**The distance to the site's neighbours and substitution energy of mercury-doped crystals**

Here are 15 mercury-doped crystals, each with its distance to the site's neighbours and substitution energy as calculated using PBE+D3(BJ) in GPAW.

```
crystal      crystal structure                      defect  mean distance to neighbours (Å)  substitution energy (eV)
GaInTe2                  P-6m2  Hg-doped, cell of 32 atoms                             2.82                       0.6
Ga4TeSe3                  P3m1  Hg-doped, cell of 32 atoms                             2.77                       1.0
GaInSe2                  P-6m2  Hg-doped, cell of 32 atoms                             2.70                       1.1
GaIn3Se3S                 P3m1  Hg-doped, cell of 32 atoms                             2.70                       1.2
Ga3InTe2Se2               P3m1  Hg-doped, cell of 32 atoms                             2.67                       0.8
Ga2In2TeSe3               P3m1  Hg-doped, cell of 32 atoms                             2.66                       1.0
GaSe                       R3m  Hg-doped, cell of 28 atoms                             2.66                       1.3
Al4TeSeS2                 P3m1  Hg-doped, cell of 32 atoms                             2.65                       1.5
VSbS4                    P-6m2  Hg-doped, cell of 24 atoms                             2.63                       1.1
Ga2In2Se3S                P3m1  Hg-doped, cell of 32 atoms                             2.63                       1.3
Ga2SeS                   P-6m2  Hg-doped, cell of 32 atoms                             2.63                       1.7
Ga4TeSe2S                 P3m1  Hg-doped, cell of 32 atoms                             2.63                       1.1
Ga4SeS3                     Cm  Hg-doped, cell of 32 atoms                             2.61                       1.6
AlGa5As6                  P3m1  Hg-doped, cell of 36 atoms                             2.60                       1.5
Ga4Se3S                   P3m1  Hg-doped, cell of 48 atoms                             2.58                       1.4
```

Hg-doped Ga2SeS has the highest substitution energy in the table, 1.7 eV, and Hg-doped GaInTe2 the lowest substitution energy, 0.6 eV. The substitution energy and the distance to the site's neighbours pull in opposite directions for most of these crystals, a higher substitution energy generally coming with a smaller distance to the site's neighbours. One pair that breaks the pattern is Hg-doped Ga2SeS and Hg-doped Ga4Se3S. Although Hg-doped Ga2SeS has a higher substitution energy (1.7 eV, compared with 1.4 eV for Hg-doped Ga4Se3S), its distance to the site's neighbours is larger (2.63 Å, compared with 2.58 Å). The 6 crystals that contain indium have a mean substitution energy of 1.0 eV, against 1.4 eV for the rest.